Table entries give the Fermi velocity and maximum atomic spin moment for 7 crystals that contain palladium. These values come from revPBE calculations carried out in SIESTA. Structural relaxation preceded these calculations and was done with PBE.

| crystal | mean Fermi velocity (×10⁵ m/s) | max. spin moment of an atom (μB) |
|---|---|---|
| MnCoPd2 (Cm) | 3.27 | 3.87 |
| FePdPt (P3m1) | 4.59 | 3.12 |
| FeCoPd2 (Cm) | 3.18 | 3.10 |
| FePd (R-3m) | 3.67 | 2.96 |
| VPd2Pb (Heusler) | 2.91 | 2.49 |
| CoPd2Pt (Cm) | 2.91 | 2.12 |
| CoNiPd2 (Cm) | 2.50 | 2.01 |

In general, the Fermi velocity rises with the maximum atomic spin moment, though not in every case. The tendency does not hold for MnCoPd2 and FePdPt. Of the two, MnCoPd2 has the larger maximum atomic spin moment, at 3.87 μB compared with 3.12 μB. Its Fermi velocity, however, is lower: 3.27 ×10⁵ m/s compared with 4.59 ×10⁵ m/s. A mean Fermi velocity of 3.81 ×10⁵ m/s is found for the 3 crystals that contain iron. The rest of the table gives a mean of 2.90 ×10⁵ m/s. FePdPt and FeCoPd2 have nearly the same maximum atomic spin moment, at 3.12 μB and 3.10 μB. Their Fermi velocities, however, differ clearly: 4.59 ×10⁵ m/s and 3.18 ×10⁵ m/s. The Fermi velocity ranges from 2.50 ×10⁵ m/s for CoNiPd2 to 4.59 ×10⁵ m/s for FePdPt.